Calculations with LDA in GPAW gave the band gaps of the 10 crystals of three elements listed here. The crystal structures had been relaxed with r2SCAN+rVV10 before these calculations. The mean atomic mass required no calculation. It was determined from the formula of each crystal.

\begin{tabular}{lrrr}
\hline
crystal & structure & band gap (eV) & mean atomic mass (u) \\
\hline
AlB2N3 & Cmcm & 3.15 & 15.10 \\
Ga5BN6 & P-62m & 1.88 & 36.96 \\
MgSnS2 & P4/nmm & 0.51 & 51.78 \\
B2PN & P-6m2 & 0.35 & 16.65 \\
SnAsBr & P3m1 & 0.20 & 91.18 \\
HgPbS2 & P-6m2 & 0.00 & 117.98 \\
CoPSe3 & R-3 & 0.00 & 65.36 \\
MoSeS & Pm & 0.00 & 68.99 \\
ZnGeSe2 & P4mm & 0.00 & 73.99 \\
Ge2Sb2Se5 & P-3m1 & 0.00 & 87.07 \\
\hline
\end{tabular}

Crystals with a larger band gap mostly had a lower mean atomic mass. SnAsBr and CoPSe3 did not follow this tendency. SnAsBr had the larger band gap of the two (0.20 eV against 0.00 eV), but its mean atomic mass of 91.18 u was higher than the 65.36 u of CoPSe3. The 3 crystals that contain boron had a mean band gap of 1.79 eV, the others one of 0.10 eV.